Calculated band gaps of 15 crystals of three elements are given below. Method: WC. Program: FLEUR MaX-R8.1. The crystal structures were relaxed beforehand with PBEsol. Mean atomic mass is fixed by the formula and is not a calculated quantity.

| crystal | mean atomic mass (u) | band gap (eV) |
|---|---|---|
| LiNbO3 (R-3) | 30 | 3.963 |
| BaLiH3 (cubic perovskite) | 29 | 2.198 |
| Hf4WC5 (Immm) | 96 | 0.000 |
| NbSnC2 (P-4m2) | 59 | 0.000 |
| Ca4SeO3 (Pm-3m) | 36 | 2.622 |
| KSbO3 (R-3) | 42 | 2.868 |
| MnNi6Pt (Fm-3m) | 75 | 0.000 |
| Sc3In2N5 (I4/mmm) | 43 | 0.260 |
| FeCoNi (Imm2) | 58 | 0.000 |
| ScNiBi (half-Heusler) | 104 | 0.182 |
| GaAlAs2 (Pmn2_1) | 62 | 0.978 |
| Mn2ZnPd (P4/mmm) | 70 | 0.000 |
| MgAgSb (half-Heusler) | 85 | 0.000 |
| TiWSn4 (Fdd2) | 118 | 0.000 |
| HfSnO4 (I4_1/a) | 60 | 3.041 |

Crystals with a larger band gap mostly have a lower mean atomic mass. One exception: ScNiBi, with band gap 0.182 eV, has a mean atomic mass of 104 u, while NbSnC2, with band gap 0.000 eV, has 59 u. So ScNiBi has the larger band gap but its mean atomic mass is higher. GaAlAs2 and FeCoNi form another exception: GaAlAs2 has the larger band gap (0.978 eV against 0.000 eV), yet its mean atomic mass is higher (62 u against 58 u). The mean band gap is 3.123 eV among the 4 crystals that contain oxygen and 0.329 eV among the others. Band gaps calculated with WC are usually smaller than measured ones.